**Computed electronic permittivity, static permittivity and estimated Vickers hardness for crystals that contain aluminium**

The table covers 13 crystals that contain aluminium. Each row gives the electronic permittivity, static permittivity and estimated Vickers hardness as calculated with PBEsol in VASP 6.6.1. Whether every one of these crystals can actually be made is not something these calculations tell you. Some are known only on paper.

```
crystal            electronic relative permittivity  static relative permittivity  estimated Vickers hardness (GPa)
AlGa4P5 (I-4m2)                                10.1                            12                              7.77
Al5As3P2 (R3m)                                  9.0                            11                              6.32
Al5AsP4 (I-4)                                   8.6                            11                              6.71
Al6SbAs3P2 (P31m)                               9.7                            12                              5.70
GaAl3N4 (Pm)                                    4.8                             9                             17.55
AlGa2B3N6 (P31m)                                5.3                            10                             21.27
Al4GaInP6 (C222)                                9.1                            11                              6.66
AlB5N6 (P31m)                                   4.7                             8                             41.70
Al5GaN6 (Pm)                                    4.8                             9                             17.66
Al4AsP3 (R3m)                                   8.6                            11                              6.66
Al3InN4 (Pm)                                    5.3                            10                             14.52
Al2GaInN4 (P-42m)                               5.7                            10                             14.01
Al2InP3 (P3m1)                                  9.1                            11                              6.09
```

Of all entries, AlB5N6 has the highest estimated Vickers hardness (41.70 GPa), while the estimated Vickers hardness of Al6SbAs3P2 is lowest (5.70 GPa). The estimated Vickers hardness and the electronic permittivity tend to move in opposite directions in this table. The trend breaks for AlGa4P5 and Al5As3P2. Although AlGa4P5 has the higher estimated Vickers hardness of the two (7.77 GPa and 6.32 GPa), its electronic permittivity is higher, at 10.1 against 9.0. AlGa2B3N6 and GaAl3N4 are another exception: AlGa2B3N6 has the higher estimated Vickers hardness (21.27 GPa against 17.55 GPa), yet its electronic permittivity is higher, at 5.3 compared with 4.8 for GaAl3N4.